## Summary of density of states near the Fermi level and formation energy for crystals of three elements

The following table contains calculated values of the density of states near the Fermi level and formation energy for 15 crystals of three elements. The calculations were performed in GPAW with PBE+D3(BJ). The mean atomic mass is not a calculated result. It follows directly from the chemical formula.

| crystal | DOS within 0.2 eV of the Fermi level (states/eV per atom) | mean atomic mass (u) | formation energy (eV/atom) |
|---|---|---|---|
| Ga2Te2Se (R-3m) | 0.386 | 94.72 | −0.25 |
| ReWSe4 (Cm) | 0.384 | 114.32 | −0.34 |
| AgSiF6 (P-1) | 0.686 | 31.24 | −2.28 |
| TaWO4 (P-6m2) | 0.496 | 71.46 | −2.07 |
| LaYTe6 (Amm2) | 0.253 | 124.18 | −1.03 |
| Nb2SnS6 (C2/m) | 0.231 | 55.21 | −0.88 |
| PtW2S6 (P3m1) | 0.351 | 83.90 | −0.56 |
| CdSnO2 (Amm2) | 0.064 | 65.78 | −1.13 |
| TaPtSe4 (C2/m) | 0.550 | 115.32 | −0.45 |
| HfMoSe4 (P2/m) | 0.595 | 98.39 | −0.82 |
| TaGaTe4 (P2/m) | 0.509 | 126.85 | −0.20 |
| NbWO4 (Cm) | 0.342 | 56.79 | −2.09 |
| PtSn2Te6 (P-3m1) | 0.498 | 133.12 | −0.23 |
| VSnTe4 (P2/m) | 0.713 | 113.34 | −0.19 |
| ZrSn2Se6 (C2/m) | 0.132 | 89.16 | −0.65 |

The data indicate that formation energy and mean atomic mass tend to increase together. A higher formation energy is mostly accompanied by a higher mean atomic mass. This does not hold for Ga2Te2Se and LaYTe6. The formation energy is −0.25 eV/atom for Ga2Te2Se and −1.03 eV/atom for LaYTe6, whereas the mean atomic mass is 94.72 u for Ga2Te2Se and 124.18 u for LaYTe6, so that the mean atomic mass of Ga2Te2Se is lower. Another case of this kind is found in Nb2SnS6 and TaWO4. The formation energy of Nb2SnS6, −0.88 eV/atom, is higher than that of TaWO4, −2.07 eV/atom. Nevertheless, the mean atomic mass of Nb2SnS6 (55.21 u) is lower than that of TaWO4 (71.46 u). The formation energy ranges from −2.28 eV/atom for AgSiF6 to −0.19 eV/atom for VSnTe4.